**Mean nearest-neighbour distance and surface energy for a set of films that contain nitrogen**

All values in the table are calculated. They cover the mean nearest-neighbour distance and surface energy of 14 films that contain nitrogen and come from SevenNet-l3i5 runs in SevenNet 0.13.0.

| crystal | crystal structure | film | mean nearest-neighbour distance (Å) | surface energy (J/m²) |
|---|---|---|---|---|
| VN(11-20) | WC type | 9.5 Å | 2.0069 | 3.038 |
| TaNbN2(100) | Imm2 | 4.4 Å | 2.0760 | 2.806 |
| ScN(110) | rock salt | 9.6 Å | 2.1325 | 2.491 |
| NbCr2WN2(100) | P4/nmm | 9.0 Å | 2.0054 | 2.491 |
| TiSiN2(11-20) | R-3m | 6.9 Å | 1.9306 | 2.174 |
| Nb2CN(10-10) | P-3m1 | 10.4 Å | 2.1772 | 2.156 |
| Ti2NO(11-20) | R-3m | 7.5 Å | 2.0159 | 1.898 |
| W2MoN3(11-20) | P-6m2 | 5.7 Å | 2.0728 | 1.604 |
| GeSn2N4(010) | P2_1/m | 6.6 Å | 1.9160 | 1.443 |
| LuN(001) | rock salt | 9.5 Å | 2.3140 | 1.121 |
| InN(001) | rock salt | 20.9 Å | 2.3295 | 0.618 |
| Ga2PN(11-20) | R3m | 7.0 Å | 2.0061 | 0.354 |
| AlBN2(11-20) | P3m1 | 5.7 Å | 1.5511 | 0.346 |
| Na3N(11-20) | P6/mmm | 8.9 Å | 2.3873 | 0.223 |

Of these crystals, VN(11-20) has the highest surface energy, at 3.038 J/m², whilst Na3N(11-20) has the lowest surface energy, at 0.223 J/m². The values give no clear sign that mean nearest-neighbour distance and surface energy are connected in this set. The 3 crystals that contain niobium have a mean surface energy of 2.484 J/m², against 1.392 J/m² for the rest. The mean nearest-neighbour distance hardly separates NbCr2WN2(100) (2.0054 Å) from Ga2PN(11-20) (2.0061 Å), yet their surface energies are 2.491 J/m² and 0.354 J/m².